Point defects in crystals that contain silicon compared by maximum atomic spin moment and maximum gap near the Fermi level

We ran HSE03 calculations in VASP for 13 point defects in crystals that contain silicon, and the table gives their maximum atomic spin moment and maximum gap near the Fermi level. The crystal structures had been relaxed with PBEsol before these calculations.

```
crystal    crystal structure                                      defect  max. spin moment of an atom (μB)  max. gap near the Fermi level (eV)
SiSn3O8                 Cmmm  Sn vacancy (site 1 of 2), cell of 23 atoms                              0.70                                 1.1
TiSiN2O                   Cc                                      25% Cl                              0.63                                 2.2
SiGe5N8                   Pm  Ge vacancy (site 4 of 5), cell of 27 atoms                              0.62                                 1.4
SiO2                    Ima2                                     12.5% N                              0.57                                 3.6
SiGeN2O                 P2_1                                     16.7% B                              0.41                                 4.1
Si3Ge3N8                 P-6                   C-doped, cell of 28 atoms                              0.41                                 1.6
Si2GeN4                   Pm                   C-doped, cell of 28 atoms                              0.38                                 2.6
SiGe2SnO8               Imm2                                       25% B                              0.31                                 2.9
Si5GeN8                   Pm   N vacancy (site 1 of 8), cell of 27 atoms                              0.23                                 1.8
HfSiO4                 F-43m                  Ag-doped, cell of 24 atoms                              0.22                                 2.4
Si                      Cmcm  Si vacancy (site 1 of 3), cell of 59 atoms                              0.20                                 0.4
TiSiC2                  P3m1                   P-doped, cell of 36 atoms                              0.17                                 1.0
Si3N4                  I-43d                  Al-doped, cell of 28 atoms                              0.08                                 4.9
```

Of all entries, the Sn vacancy in SiSn3O8 has the largest maximum atomic spin moment (0.70 μB) and Al-doped Si3N4 the smallest maximum atomic spin moment (0.08 μB). In this table, the maximum atomic spin moment and the maximum gap near the Fermi level are not related in any clear way.